Table of bulk modulus and longitudinal speed of sound: crystals that contain arsenic

This table covers 10 crystals that contain arsenic. Their bulk modulus and longitudinal speed of sound come from PET-MAD-S 1.6 calculations run in UPET 0.3.1. Whether every one of these crystals can be made is not settled by such calculations. Some are known only on paper.

| crystal | structure | bulk modulus (GPa) | longitudinal speed of sound (km/s) |
|---|---|---|---|
| ZnBeSn2As4 | I-4 | 61 | 4.549 |
| NaAsF4 | Cmmm | 49 | 4.733 |
| Al2Ga3As3N2 | Imm2 | 96 | 5.918 |
| In2AsP | C2 | 60 | 4.310 |
| Na2Mg2SbAs | Pmma | 29 | 3.789 |
| ZnSiAsP | R3m | 72 | 5.522 |
| GaIn3Sb2As2 | Fmm2 | 50 | 3.862 |
| Cd4Ge3SnAs8 | C2 | 59 | 4.163 |
| RbSr2AsI2 | P-6m2 | 22 | 2.925 |
| OsAs2 | Pnnm | 162 | 5.585 |

- In most pairs, the crystal with the higher longitudinal speed of sound also has the higher bulk modulus.
- Compare NaAsF4 with In2AsP: the longitudinal speed of sound is 4.733 km/s against 4.310 km/s, while the bulk modulus is 49 GPa against 60 GPa, so NaAsF4 has the lower bulk modulus despite the higher longitudinal speed of sound.
- The highest longitudinal speed of sound in the table belongs to Al2Ga3As3N2, at 5.918 km/s, and the lowest to RbSr2AsI2, at 2.925 km/s.